Outward shift of the neighbours and defect formation energy for carbon vacancies in crystals that contain nitrogen

14 carbon vacancies in crystals that contain nitrogen, each with its outward shift of the neighbours and defect formation energy. The numbers come from my PET-MAD-S 1.6 calculations in UPET 0.3.1.

| crystal | crystal structure | defect | mean outward shift of neighbours (Å) | defect formation energy (eV) |
|---|---|---|---|---|
| Nb2CN | P-3m1 | C vacancy, +2% biaxial strain in the (0001) plane, cell of 35 atoms | 0.03 | 0.950 |
| TiNb3C2N2 | P-6m2 | C vacancy, cell of 31 atoms | 0.03 | 0.955 |
| TiTaCN | R3m | C vacancy, cell of 27 atoms | 0.07 | 1.246 |
| TaMoCN | P-6m2 | C vacancy, cell of 31 atoms | 0.07 | 1.436 |
| ZrNb3C2N2 | P3m1 | C vacancy (next to 3 Nb and 3 Zr), cell of 31 atoms | 0.04 | 1.439 |
| Zr4C3N | R-3m | C vacancy (site 2 of 2), cell of 31 atoms | 0.08 | 1.579 |
| Nb3CN2 | Amm2 | C vacancy, cell of 29 atoms | 0.02 | 1.794 |
| Zr2CN | R-3m | C vacancy, cell of 27 atoms | 0.08 | 1.881 |
| HfTiCN | R3m | C vacancy, cell of 27 atoms | 0.09 | 1.989 |
| Ta3CN2 | P-6m2 | C vacancy, cell of 23 atoms | 0.04 | 2.123 |
| Hf4CN3 | Cmmm | C vacancy, cell of 31 atoms | 0.04 | 2.296 |
| ZrHf7C4N4 | Fmm2 | C vacancy (site 1 of 2), cell of 31 atoms | 0.05 | 2.326 |
| Ta6C2N | P312 | C vacancy (site 2 of 2), cell of 26 atoms | 0.00 | 2.516 |
| Zr4CN | Cmmm | C vacancy, cell of 23 atoms | 0.04 | 2.772 |

The defect formation energy is highest for the C vacancy in Zr4CN, with 2.772 eV, and lowest for the C vacancy in Nb2CN, with 0.950 eV. I find no clear relation between the defect formation energy and the outward shift of the neighbours in this table. I split the table: 4 crystals contain niobium, with a mean defect formation energy of 1.284 eV. The rest have a mean of 2.016 eV.

Neutral defects only. Each energy is for atoms exchanged with the pure elements.